### Calculated values of surface energy, electron affinity and ionisation energy: films with (10-10) faces

For each of the 7 films with (10-10) faces below, the surface energy, electron affinity and ionisation energy were calculated with PBEsol, using GPAW.

| crystal | crystal structure | film | surface energy (J/m²) | electron affinity (eV) | ionisation energy (eV) |
|---|---|---|---|---|---|
| HgSe(10-10) | wurtzite | 15.1 Å | 0.2 | 5.129 | 5.266 |
| LiAgCl2(10-10) | R-3m | 5.4 Å | 0.2 | 3.530 | 6.000 |
| BN(10-10) | wurtzite | 4.4 Å | 0.3 | 1.234 | 5.824 |
| Cs5RbCl6(10-10) | P-3m1 | 12.6 Å | 0.3 | 2.078 | 5.368 |
| ZnTe(10-10) | P6_3mc | 11.1 Å | 0.4 | 3.801 | 5.112 |
| Pb3SeS2(10-10) | P-3m1 | 11.0 Å | 0.5 | 4.141 | 4.860 |
| GaAs(10-10) | wurtzite | 6.9 Å | 0.6 | 3.937 | 5.005 |

Where the ionisation energy is higher, the surface energy is usually lower, although the relation is not strict. The tendency does not hold for BN(10-10) and HgSe(10-10). Although BN(10-10) has a higher ionisation energy (5.824 eV, against 5.266 eV for HgSe(10-10)), its surface energy of 0.3 J/m² is higher than the 0.2 J/m² of HgSe(10-10).